# Crystals that contain nickel, Young's modulus, maximum zone-centre phonon frequency without LO shift, transverse speed of sound and mean nearest-neighbour distance

For 9 crystals that contain nickel, we calculated the Young's modulus, maximum zone-centre phonon frequency without LO shift, transverse speed of sound and mean nearest-neighbour distance with MACE-MPA-0, using MACE. The results are collected in the following table.

| crystal | structure | Young's modulus (GPa) | max. phonon at Γ, no LO shift (cm⁻¹) | transverse speed of sound (km/s) | mean nearest-neighbour distance (Å) |
|---|---|---|---|---|---|
| FeNiAu2 | P4/mmm | 136 | 192 | 1.9 | 2.74 |
| GaNiPdAs | Pmn2_1 | 96 | 221 | 2.1 | 2.43 |
| ZrHfNi8As4 | Cmmm | 160 | 279 | 2.6 | 2.43 |
| HfNi2Si | Pmma | 189 | 560 | 2.7 | 2.44 |
| TiAlNiAg | P4mm | 131 | 269 | 2.7 | 2.60 |
| Al3NiRhIr | P3m1 | 188 | 316 | 2.8 | 2.55 |
| CoNiCu2 | R-3m | 194 | 252 | 2.9 | 2.50 |
| FeNi2Pt | Imma | 264 | 269 | 2.9 | 2.60 |
| Fe3Co2Ni7 | Pmm2 | 250 | 262 | 3.4 | 2.50 |

The highest transverse speed of sound in the table belongs to Fe3Co2Ni7, with 3.4 km/s, and the lowest to FeNiAu2, with 1.9 km/s. In most cases, the crystal with the higher transverse speed of sound also has the higher Young's modulus. An exception: TiAlNiAg has a transverse speed of sound of 2.7 km/s and ZrHfNi8As4 one of 2.6 km/s, so the transverse speed of sound of TiAlNiAg is higher. Even so, the Young's modulus of TiAlNiAg (131 GPa) is lower than that of ZrHfNi8As4 (160 GPa).